We consider 11 films with (001) faces. Their density of states near the Fermi level and work function were calculated at the PW91 level with VASP and are listed in the table. The calculations start from structures that had been relaxed with PBEsol.

| crystal | crystal structure | film | DOS within 0.2 eV of the Fermi level (states/eV per atom) | work function (eV) |
|---|---|---|---|---|
| Ni2PtSi3(001) | – | 8 Å, Pt at the surface | 0.367 | 4.74 |
| WSi2(001) | I4/mmm | 15.7 Å | 0.354 | 4.58 |
| WGe2(001) | I4/mmm | 16.4 Å | 0.610 | 4.54 |
| ZnBeHg2(001) | P2_1 | 18.8 Å | 0.312 | 4.49 |
| NiSi(001) | – | 8 Å, Ni at the surface | 0.436 | 4.44 |
| W(001) | bcc | 7.9 Å | 1.172 | 4.21 |
| W3Mo2(001) | C2/m | 10.0 Å | 0.711 | 3.88 |
| TiNi2Si3(001) | – | 8 Å, Ti at the surface | 0.783 | 3.78 |
| TiNiSi2(001) | Pmmn | 9.7 Å | 0.673 | 3.62 |
| ScN(001) | rock salt | 13.4 Å | 0.016 | 3.55 |
| ScSe(001) | rock salt | 21.6 Å | 0.577 | 3.17 |

Among these crystals, W(001) has the highest density of states near the Fermi level, 1.172 states/eV per atom, and ScN(001) the lowest, 0.016 states/eV per atom. The density of states near the Fermi level does not follow the work function in any evident way here.